On the minimum direct gap, volume per atom, effective electron mass and density of crystals of three elements

For 15 crystals of three elements, the minimum direct gap, volume per atom, effective electron mass and density were calculated with PBEsol using Quantum ESPRESSO 7.5, and the results are gathered in the following table.

```
crystal                minimum direct gap (eV)  volume per atom (Å³)  electron mass (mₑ)  density (g/cm³)
AlGa5As6 (P31m)                          0.573                 22.73               0.048              5.0
BeHgS2 (P3m1)                            0.715                 19.14               0.132              5.9
Ge2SnN4 (Pm)                             1.107                 13.61               0.191              5.6
Ta2Hg2O7 (Fd-3m)                         1.011                 13.04               0.199             10.1
HfAlAu (half-Heusler)                    0.668                 19.98               0.307             11.1
BaSb2O6 (P-31m)                          3.166                 15.89               0.424              5.5
GaBN2 (P-4m2)                            3.469                  8.37               0.462              5.4
Li8GeO6 (P6_3cm)                         3.641                  9.28               0.610              2.7
SrHfO3 (I4/mcm)                          4.261                 13.50               0.628              7.7
BeTeO4 (I-4)                             2.971                 14.84               0.668              3.7
Hf2Si3C5 (P3m1)                          1.236                 12.49               0.747              6.7
TiNiGe (half-Heusler)                    1.378                 14.57               0.890              6.8
NbCu3Se4 (P-43m)                         1.776                 21.58               1.045              5.8
Mg4Ta2O9 (P-3c1)                         4.289                 10.78               1.115              6.2
ZrGeO3 (Pnma)                            2.173                 12.45               1.303              5.7
```

The density offers little guidance as to the minimum direct gap here, since the two show no clear connection across the table. Averaging the density separately gives 8.5 g/cm³ for the 3 crystals that contain hafnium and 5.7 g/cm³ for the rest of the table. Of all the crystals listed, HfAlAu shows the highest density (11.1 g/cm³), while the lowest density belongs to Li8GeO6 (2.7 g/cm³). Ge2SnN4 and BaSb2O6 have nearly the same density, 5.6 g/cm³ and 5.5 g/cm³, yet their values of minimum direct gap differ clearly, at 1.107 eV and 3.166 eV.